The table below lists the effective electron mass and band gap of 7 crystals of three elements, as calculated with WC in GPAW 26.7.0. Before these calculations, the crystal structures had been relaxed with a different method, PBEsol. The mean atomic mass is not a calculated result. It follows directly from the chemical formula.

```
crystal	structure	mean atomic mass (u)	electron mass (mₑ)	band gap (eV)
CdGeO3	R-3c	47	0.177	1.06
NaNbO3	P4/mbm	33	0.404	1.66
Cs2PtCl6	Fm-3m	75	0.859	1.98
Mg2SeS	P4/mmm	40	0.314	2.17
Ge2OF2	P4_2/nmc	40	1.149	2.72
Si2GeO6	C222	25	1.636	4.67
Li3PO4	I-42m	14	0.616	5.96
```

The largest band gap in this set belongs to Li3PO4 (5.96 eV), and the smallest band gap belongs to CdGeO3 (1.06 eV). As a broad tendency, the crystals with a larger band gap are the ones with a lower mean atomic mass, though not in every case. The comparison between Mg2SeS and NaNbO3 departs from this pattern, since Mg2SeS has the larger band gap, 2.17 eV against 1.66 eV, while its mean atomic mass is higher, 40 u against 33 u.

The measured band gaps are usually larger than those calculated with WC.